This table holds calculated volume per atom, density and band gap of 15 crystals of space group I-4. Method: PBE, program: Quantum ESPRESSO 7.5. Measured band gaps are usually larger than those calculated with PBE.

| crystal | volume per atom (Å³) | density (g/cm³) | band gap (eV) |
|---|---|---|---|
| KIn2AgTe4 | 39.858 | 4.619 | 0.5 |
| Ag2GePbSe4 | 29.666 | 5.678 | 0.5 |
| Au2GePbSe4 | 29.056 | 7.070 | 0.2 |
| CaLa4HgSe8 | 26.853 | 6.308 | 0.4 |
| CaLa4CdSe8 | 26.656 | 5.962 | 1.3 |
| Cu2GePbSe4 | 26.064 | 5.756 | 0.0 |
| ZnGa2Se4 | 24.997 | 4.942 | 1.4 |
| SnSiO4 | 18.359 | 3.178 | 3.2 |
| TaOsSb2O8 | 13.131 | 7.827 | 0.0 |
| Ti5SiN8 | 12.332 | 3.650 | 1.1 |
| SiCO4 | 10.752 | 2.679 | 7.0 |
| HfSi5N8 | 10.704 | 4.776 | 3.3 |
| TiSi5N8 | 10.271 | 3.468 | 2.7 |
| ZrHfSi2O8 | 10.011 | 6.274 | 4.3 |
| ZrHfV4H8 | 8.292 | 6.888 | 0.0 |

Down one group the band gap changes direction along the way, as the series Cu2GePbSe4 0.0 eV, Ag2GePbSe4 0.5 eV, Au2GePbSe4 0.2 eV shows. The band gap and the density tend to move in opposite directions: a larger band gap mostly comes with a lower density. The trend fails for ZrHfSi2O8 against KIn2AgTe4. Band gap: 4.3 eV and 0.5 eV. Density: 6.274 g/cm³ and 4.619 g/cm³. So ZrHfSi2O8 has the larger band gap, yet its density is higher. CaLa4HgSe8 is also an exception. Its band gap is larger than that of Cu2GePbSe4 (0.4 eV against 0.0 eV), yet its density is higher (6.308 g/cm³ against 5.756 g/cm³). Split by whether they contain silicon, the crystals give mean band gap values of 3.6 eV (6 crystals) and 0.5 eV (the rest).